Calculated work function and density of states near the Fermi level of films that contain molybdenum

Calculations with PBE in CP2K provided the work function and density of states near the Fermi level for the 12 films that contain molybdenum in the following table. With PBEsol, the crystal structures had been relaxed prior to the calculations reported here.

```
crystal,crystal structure,film,work function (eV),DOS within 0.2 eV of the Fermi level (states/eV per atom)
NbWMo(010),Fmm2,4.5 Å,4.7,1.034
Ru3Mo(0001),P6_3/mmc,8.6 Å,4.6,1.003
HfMoN2(11-20),P-6m2,6.0 Å,4.0,0.885
VMo3(010),Cmmm,8.8 Å,4.2,0.851
TaMo4(0001),R-3m,18.2 Å,3.5,0.665
Ta3Mo9As4N8(10-10),–,"7 Å, As at the surface",5.0,0.629
ZrMoN2(11-20),P-6m2,7.3 Å,3.8,0.612
WMoN(110),I4_1md,7.5 Å,4.2,0.606
TiMoN2(10-10),P-3m1,7.4 Å,4.3,0.576
WMo3Si8(010),Immm,7.8 Å,4.5,0.545
TaMoN2(10-10),P-3m1,9.9 Å,4.3,0.409
WMo4C5(010),Amm2,21.7 Å,3.9,0.301
```

Between density of states near the Fermi level and work function, the table shows no evident trend. Of all entries, NbWMo(010) has the highest density of states near the Fermi level (1.034 states/eV per atom) and WMo4C5(010) the lowest (0.301 states/eV per atom).